The table below lists the minimum direct gap, mean nearest-neighbour distance and formation energy of 12 crystals that contain nitrogen, all calculated with r2SCAN+rVV10 in VASP.

\begin{tabular}{lrrrr}
\hline
crystal & structure & minimum direct gap (eV) & mean nearest-neighbour distance (Å) & formation energy (eV/atom) \\
\hline
ScGaN2 & R-3m & 3.31 & 2.167 & -1.2592 \\
Sc3Al2InN6 & C2 & 2.16 & 2.123 & -1.5511 \\
AlBN2 & C2/m & 3.47 & 1.531 & -1.0189 \\
ScInN2 & P3m1 & 1.78 & 2.119 & -1.0671 \\
InB2N3 & Fmm2 & 3.50 & 1.559 & -0.7173 \\
InBN2 & Pmm2 & 0.47 & 1.596 & -0.1127 \\
ScInN2 & R3m & 1.66 & 2.113 & -1.0402 \\
LuMgNO & P4/mmm & 1.27 & 2.230 & -2.4862 \\
GaInN2 & P3m1 & 0.65 & 1.993 & -0.3763 \\
B3AsN2 & R32 & 1.93 & 1.548 & -0.6041 \\
Au4BrN & P-43m & 1.25 & 2.070 & 0.5219 \\
CuAgSi4N6 & P-6m2 & 0.62 & 1.740 & -0.6770 \\
\hline
\end{tabular}

Among these crystals, Au4BrN has the highest formation energy, at 0.5219 eV/atom, while LuMgNO has the lowest, at -2.4862 eV/atom. On the whole, the formation energy is lower where the mean nearest-neighbour distance is larger, although the trend is not strict. An example of an exception is provided by Au4BrN and AlBN2. The mean nearest-neighbour distance is larger for Au4BrN (2.070 Å) than for AlBN2 (1.531 Å), but the formation energy is higher for Au4BrN, at 0.5219 eV/atom against -1.0189 eV/atom.